# Comparing crystals that contain aluminium by minimum direct gaps

Using PBE in CP2K, we calculated the minimum direct gaps of 8 crystals that contain aluminium, and the results are collected in the table below. The crystal structures had already been relaxed with PBEsol before these calculations were made. The mean atomic mass needs no calculation of this kind, as it follows from the formula alone.

```json
[
  {"crystal": "AlGa4InAs6 (P3m1)", "mean atomic mass (u)": 72.5, "minimum direct gap (eV)": 0.22},
  {"crystal": "AlIn3P4 (R3m)", "mean atomic mass (u)": 61.9, "minimum direct gap (eV)": 1.06},
  {"crystal": "Al4GaAs5 (Imm2)", "mean atomic mass (u)": 55.2, "minimum direct gap (eV)": 1.51},
  {"crystal": "AlBiO4 (P3_121)", "mean atomic mass (u)": 50.0, "minimum direct gap (eV)": 1.46},
  {"crystal": "Al3Ga2P4N (Cm)", "mean atomic mass (u)": 35.8, "minimum direct gap (eV)": 1.13},
  {"crystal": "CaAlInO4 (R3m)", "mean atomic mass (u)": 35.1, "minimum direct gap (eV)": 2.51},
  {"crystal": "Na2AlCoO4 (C2/m)", "mean atomic mass (u)": 24.5, "minimum direct gap (eV)": 1.28},
  {"crystal": "ScAlO3 (Pnma)", "mean atomic mass (u)": 24.0, "minimum direct gap (eV)": 4.82}
]
```

The minimum direct gap spans the range from 0.22 eV for AlGa4InAs6 to 4.82 eV for ScAlO3. A higher mean atomic mass tends to go with a smaller minimum direct gap in this table.

The trend is not without exceptions. The mean atomic mass of Al4GaAs5 is higher than that of Al3Ga2P4N, 55.2 u compared with 35.8 u, but the minimum direct gap of Al4GaAs5 is larger: 1.51 eV against 1.13 eV. Among the 4 crystals that contain oxygen, the mean minimum direct gap comes to 2.52 eV, whereas the other crystals average 0.98 eV.